**Bulk modulus, elastic constant C11, volume per atom and Young's modulus for a set of crystals that contain gold**

For 17 crystals that contain gold, the bulk modulus, elastic constant C11, volume per atom and Young's modulus were calculated with EAM using LAMMPS 22 Jul 2025. The results are given in the table.

| crystal | structure | bulk modulus (GPa) | C11 (GPa) | volume per atom (Å³) | Young's modulus (GPa) |
|---|---|---|---|---|---|
| AuPd4 | R-3m | 185 | 252.4 | 15.182 | 118.23 |
| CoAu3 | Cu3Au type | 180 | 212.4 | 15.494 | 118.07 |
| Ta8Au | I4/mmm | 177 | 236.1 | 18.199 | 164.08 |
| Co2Au3 | R-3m | 176 | 250.8 | 14.736 | 121.71 |
| Co3Au | Cu3Au type | 174 | 211.7 | 12.613 | 144.72 |
| Au7W | Im-3m | 172 | 178.4 | 17.286 | 70.56 |
| Au8Pt | I4/mmm | 166 | 208.0 | 16.763 | 78.86 |
| CuAu7 | Fm-3m | 165 | 188.5 | 16.375 | 91.50 |
| TiAu8 | I4/mmm | 156 | 202.2 | 17.224 | 74.50 |
| AlAu3 | Cu3Au type | 135 | 156.4 | 16.963 | 73.85 |
| Ni5Au3 | I4/mmm | 134 | 185.6 | 13.316 | 103.32 |
| AlCuAu2 | I-4m2 | 131 | 156.8 | 15.689 | 99.88 |
| Cu3Ag3Au2 | P4mm | 126 | 156.8 | 15.188 | 95.62 |
| Mg3Au8Pd | P-4m2 | 121 | 166.3 | 18.302 | 88.21 |
| Cu3Au | Cu3Au type | 105 | 116.3 | 13.185 | 67.80 |
| Ag6Au | R-3 | 105 | 160.1 | 16.958 | 87.31 |
| Cu9Au2Pt | P-3m1 | 100 | 163.0 | 12.623 | 86.72 |

Crystals with a higher bulk modulus tend to have a higher elastic constant C11, although not without exception. An exception is AlAu3: its bulk modulus is higher than that of Mg3Au8Pd (135 GPa against 121 GPa), yet its elastic constant C11 is lower (156.4 GPa against 166.3 GPa). The same deviation occurs for Au7W relative to TiAu8. The higher bulk modulus belongs to Au7W (172 GPa vs. 156 GPa), but its elastic constant C11 is lower (178.4 GPa vs. 202.2 GPa).